# Mean nearest-neighbour distances for crystals of four elements

This memo covers 7 crystals of four elements. Their mean nearest-neighbour distances were calculated with GPAW 26.7.0 using PBE, and the results are tabulated below. Unlike the other columns, the mean atomic mass is fixed by the formula and not calculated.

\begin{tabular}{lrrr}
\hline
crystal & structure & mean nearest-neighbour distance (Å) & mean atomic mass (u) \\
\hline
Ba3SrBiSb & Imm2 & 3.5777 & 138.39 \\
BaZnPdAs2 & C2/m & 2.7357 & 91.79 \\
ScInSnC2 & P-4m2 & 2.4264 & 60.50 \\
LaLuIr6B4 & P6/mmm & 2.3809 & 125.87 \\
MgScInC2 & P-4m2 & 2.3036 & 41.62 \\
CaTiSO2 & P4/mmm & 2.2145 & 30.40 \\
KScHg2F8 & Cm & 2.1281 & 53.10 \\
\hline
\end{tabular}

- Crystals whose mean nearest-neighbour distance is larger mostly show a higher mean atomic mass as well.
- This does not hold for every pair. BaZnPdAs2 has the larger mean nearest-neighbour distance (2.7357 Å against 2.3809 Å for LaLuIr6B4), yet its mean atomic mass is lower: 91.79 u against 125.87 u.
- A similar mean nearest-neighbour distance does not guarantee a similar mean atomic mass. ScInSnC2 (2.4264 Å) and LaLuIr6B4 (2.3809 Å) have mean atomic masses of 60.50 u and 125.87 u respectively.

It should be borne in mind that some of these crystals exist only on paper, and the calculations do not establish whether all of them can be made.